Below are the maximum shift of a host atom and outward shift of the neighbours of 15 point defects in crystals that contain oxygen. None of these numbers comes from experiment. They were all calculated in UPET 0.3.1 at the PET-OMat-S+D3(BJ) level.

| crystal | crystal structure | defect | max. shift of a host atom (Å) | mean outward shift of neighbours (Å) |
|---|---|---|---|---|
| ZrHfO4 | P2_1/m | Hf vacancy, cell of 23 atoms | 1.809 | 0.10 |
| Li2TaNbO6 | R3 | Nb vacancy, cell of 39 atoms | 0.464 | 0.28 |
| Ba2LaTaO6 | Pmm2 | O vacancy (site 1 of 5), cell of 29 atoms | 0.433 | 0.23 |
| Sc3BiO6 | R3 | Sc vacancy (site 2 of 3), cell of 39 atoms | 0.421 | 0.19 |
| MgZn4Cd3O8 | Cm | Zn vacancy (site 1 of 3), cell of 31 atoms | 0.297 | 0.20 |
| BaSrTi2O6 | P4mm | O vacancy (site 1 of 4), cell of 29 atoms | 0.199 | 0.12 |
| LiAlO2 | P4_12_12 | Li-on-Al antisite, cell of 32 atoms | 0.194 | 0.12 |
| GeSnO4 | Pmn2_1 | O vacancy (next to 3 Ge), cell of 23 atoms | 0.172 | 0.01 |
| Rb3NbO8 | I-42m | Rb vacancy (8-fold site), cell of 23 atoms | 0.162 | 0.04 |
| ZnAl2O4 | spinel | Zn-on-Al antisite, cell of 28 atoms | 0.132 | 0.11 |
| SiGeO4 | I4_1md | Ge vacancy, cell of 47 atoms | 0.129 | 0.05 |
| Ba2ZrSnO6 | P4/mmm | O vacancy (next to 2 Zr), cell of 29 atoms | 0.096 | 0.05 |
| MgZn5O6 | P3m1 | Mg-on-Zn antisite (site 1 of 5), cell of 36 atoms | 0.045 | -0.02 |
| Mg3ZnO4 | C2/m | Zn-on-Mg antisite (site 1 of 2), cell of 32 atoms | 0.033 | 0.03 |
| MgZn2O3 | P6_3mc | Zn-on-Mg antisite, cell of 48 atoms | 0.030 | 0.02 |

- A rough rule holds in this set. A larger outward shift of the neighbours tends to come with a larger maximum shift of a host atom. Treat it as a tendency only.
- Here is a case that breaks the rule. The Zn vacancy in MgZn4Cd3O8 has an outward shift of the neighbours of 0.20 Å, the Hf vacancy in ZrHfO4 one of 0.10 Å. So the outward shift of the neighbours is larger for the Zn vacancy in MgZn4Cd3O8. Its maximum shift of a host atom is 0.297 Å, though, and that is smaller than 1.809 Å for the Hf vacancy in ZrHfO4.
- Start with the extremes. The Nb vacancy in Li2TaNbO6 has the largest outward shift of the neighbours in the table, at 0.28 Å. The Mg-on-Zn antisite in MgZn5O6 has the smallest, at -0.02 Å.